### Results for crystals of the WC type: formation energy and lattice parameter a

The table below lists the formation energy and lattice parameter a of 11 crystals of the WC type, as calculated with PBE in ABINIT.

```
crystal  formation energy (eV/atom)  a (Å)
SnTe                         -0.164  4.270
ZrTe                         -0.898  3.799
YN                           -1.249  3.358
TaP                          -0.951  3.320
ZrN                          -1.359  3.141
HfCu                          0.168  3.063
WN                           -0.087  2.866
AlN                          -0.592  2.838
AgIr                          0.385  2.749
AgRu                          0.565  2.747
CoAg                          0.444  2.716
```

- The largest lattice parameter a in the table belongs to SnTe (4.270 Å). The smallest belongs to CoAg (2.716 Å).
- As a rule, though not without exceptions, the crystals with the higher formation energy are those with the smaller lattice parameter a.
- This does not hold for SnTe and ZrN. The formation energy is -0.164 eV/atom for SnTe and -1.359 eV/atom for ZrN, whereas the lattice parameter a is 4.270 Å for SnTe and 3.141 Å for ZrN, so that the lattice parameter a of SnTe is larger.